Using UPET at the PET-MAD-S 1.6 level, we calculated the formation energy and volume per atom of 7 crystals that contain lead. The results are tabulated below. The mean atomic mass column is taken from the formula rather than from the calculations.

```
crystal    structure  formation energy (eV/atom)  volume per atom (Å³)  mean atomic mass (u)
GePb3C2         P2_1                      1.1141                22.722                   120
Li2MgPb      Heusler                     −0.3117                19.346                    61
Cd2PbS3         Cmmm                     −0.4719                25.328                    88
Pb4Te2SeS       Pmm2                     −0.5827                31.695                   149
Cd2PbSeS2       P3m1                     −0.6625                29.552                    96
Pb4Se3S         Imma                     −0.6858                28.865                   137
NaTlPb2I6     P4/mmm                     −0.8528                49.591                   140
```

- Sorting the table by formation energy shows the volume per atom generally decreasing, with some exceptions.
- The tendency does not hold for Pb4Te2SeS and Pb4Se3S. The formation energy is −0.5827 eV/atom for Pb4Te2SeS and −0.6858 eV/atom for Pb4Se3S, while the volume per atom is 31.695 Å³ and 28.865 Å³ respectively, so the volume per atom of Pb4Te2SeS is larger.
- Of the crystals listed, NaTlPb2I6 has the largest volume per atom (49.591 Å³) and Li2MgPb the smallest (19.346 Å³).

It should be borne in mind that calculations of this kind leave open whether each crystal can be made, as some exist only on paper.